Calculated band gap, ionisation energy and surface energy relative to the bulk and H2 for films that contain tin

The table contains 10 films that contain tin together with their band gap, ionisation energy and surface energy relative to the bulk and H2, which were calculated with r2SCAN in VASP 6.6.1.

```
crystal          crystal structure              film  band gap (eV)  ionisation energy (eV)  surface energy against bulk and H2 (J/m²)
SiSn(001)                     Pmma  12.2 Å, H-capped            0.5                    4.58                                       0.92
GeSn(10-10)               wurtzite  11.2 Å, H-capped            0.7                    4.50                                       0.38
Ge3Sn(11-20)                   R3m   8.3 Å, H-capped            1.0                    4.57                                       0.33
Si2Ge3Sn(100)                I-4m2   8.1 Å, H-capped            1.1                    4.47                                       0.26
Si2Sn(100)                   I-4m2   4.1 Å, H-capped            1.6                    4.96                                       0.22
Si4GeSn(11-20)                P3m1   6.1 Å, H-capped            1.7                    4.94                                       0.14
Si5Sn(11-20)                  P3m1   6.0 Å, H-capped            1.7                    4.97                                       0.09
SiGeSn2(11-20)                P3m1   6.3 Å, H-capped            1.9                    5.13                                       0.14
Si3Ge2Sn(11-20)               P3m1   4.0 Å, H-capped            2.3                    5.15                                       0.19
Si3Sn(11-20)                  P3m1   6.0 Å, H-capped            2.3                    5.27                                       0.12
```

SiSn(001) came out with the highest surface energy relative to the bulk and H2, 0.92 J/m², and Si5Sn(11-20) with the lowest surface energy relative to the bulk and H2, 0.09 J/m². When the crystals were compared, those with a larger band gap mostly had a lower surface energy relative to the bulk and H2. An exception to this was Si3Ge2Sn(11-20): its band gap (2.3 eV) was larger than that of Si5Sn(11-20) (1.7 eV), but its surface energy relative to the bulk and H2 (0.19 J/m²) was higher than that of Si5Sn(11-20) (0.09 J/m²).